# Calculated volume per atom, density and effective electron mass of crystals that contain tellurium

The table that follows gathers 14 crystals that contain tellurium together with their volume per atom, density and effective electron mass. The values are not measured but calculated, with PBE+D3(BJ) as implemented in the unnamed code. The column of mean atomic masses stands apart from the others: its values follow from the composition alone.

| crystal | structure | volume per atom (Å³) | density (g/cm³) | electron mass (mₑ) | mean atomic mass (u) |
|---|---|---|---|---|---|
| Ga3Te2Se | Cm | 27.964 | 5.4 | 0.196 | 90.6 |
| W2Te3Se | P-6m2 | 23.100 | 9.9 | 0.449 | 138.2 |
| MoTeS | R3m | 20.382 | 6.9 | 0.493 | 85.2 |
| Bi2TeSeS | R3m | 29.001 | 7.5 | 0.144 | 131.3 |
| GaIn3TeSe3 | Cm | 29.562 | 5.5 | 0.065 | 97.3 |
| Ga4TeSeS2 | P3m1 | 24.210 | 4.7 | 0.141 | 68.7 |
| W2Te3Se | P-3m1 | 23.112 | 9.9 | 0.520 | 138.2 |
| ScBiSb2Te6 | Pm | 31.459 | 6.7 | 0.292 | 126.3 |
| Al4Te2SeS | P3m1 | 26.572 | 3.7 | 0.598 | 59.3 |
| Sb4Te3S3 | Cm | 27.693 | 5.8 | 0.241 | 96.6 |
| W4Te3S5 | Cm | 20.071 | 8.8 | 0.513 | 106.5 |
| Al5Ga3Te2Se3S3 | P3m1 | 24.651 | 3.9 | 0.580 | 58.3 |
| Sc2Bi2Te3Se3 | Cm | 28.530 | 6.6 | 0.429 | 112.8 |
| Ga8Te2Se3S3 | P3m1 | 24.663 | 4.8 | 0.128 | 71.6 |

Among the crystals that contain tungsten, of which there are 3, the density averages 9.5 g/cm³, while among the rest it averages 5.6 g/cm³. There is a tendency, though not a strict one, for the mean atomic mass to increase with the density.

Consider MoTeS and GaIn3TeSe3. The density is 6.9 g/cm³ for MoTeS and 5.5 g/cm³ for GaIn3TeSe3, so MoTeS has the higher density. Its mean atomic mass, however, is lower: 85.2 u, as against 97.3 u. I attribute the lower density of GaIn3TeSe3 to the room its atoms take up alone: 29.562 Å³ per atom, against 20.382 Å³ in MoTeS. This outweighs the greater mean atomic mass of GaIn3TeSe3.